This entry collects calculated values of the surface energy and mean nearest-neighbour distance for 17 films that contain oxygen. All calculations were carried out in UPET at the PET-OMAD-S+D3(BJ) level.

```
crystal        crystal structure    film  surface energy (J/m²)  mean nearest-neighbour distance (Å)
NaAgO(110)                I4/mmm  13.2 Å                   0.64                                 2.12
ZnO(10-10)              wurtzite   5.6 Å                   1.24                                 1.87
CaTa2O6(100)            P4_2/mnm   4.9 Å                   1.25                                 1.91
LaYO3(11-20)                P3m1   3.8 Å                   1.25                                 2.17
Cu2O(111)                  Pn-3m   4.9 Å                   1.27                                 1.82
LiBO2(110)                 I-42d   7.4 Å                   1.29                                 1.54
AlInO3(10-10)           P6_3/mmc   5.6 Å                   1.31                                 1.89
TiSiO4(110)                 Imm2  14.6 Å                   1.34                                 1.66
SnSiO4(100)               Pmn2_1   5.9 Å                   1.36                                 1.76
MgSnO3(0001)                 R-3  14.1 Å                   1.37                                 2.00
Mg3ZnO4(110)              P4/mmm  10.7 Å                   1.38                                 2.09
In2O3(10-11)                R-3c   4.6 Å                   1.50                                 2.07
Sr2MgWO6(100)               I4/m   5.6 Å                   1.56                                 1.95
SrSnO3(001)                 Pnma  11.6 Å                   1.64                                 2.11
Rh2O3(0001)                 R-3c   4.6 Å                   1.78                                 1.91
MgO(110)               rock salt  16.5 Å                   2.88                                 2.06
ZrO2(010)                 P2_1/c   5.2 Å                   2.94                                 1.97
```

The surface energy does not appear to follow the mean nearest-neighbour distance in any systematic way for the crystals listed here. The mean nearest-neighbour distance hardly distinguishes NaAgO(110) (2.12 Å) from SrSnO3(001) (2.11 Å), whereas the surface energy does, being 0.64 J/m² for the former and 1.64 J/m² for the latter.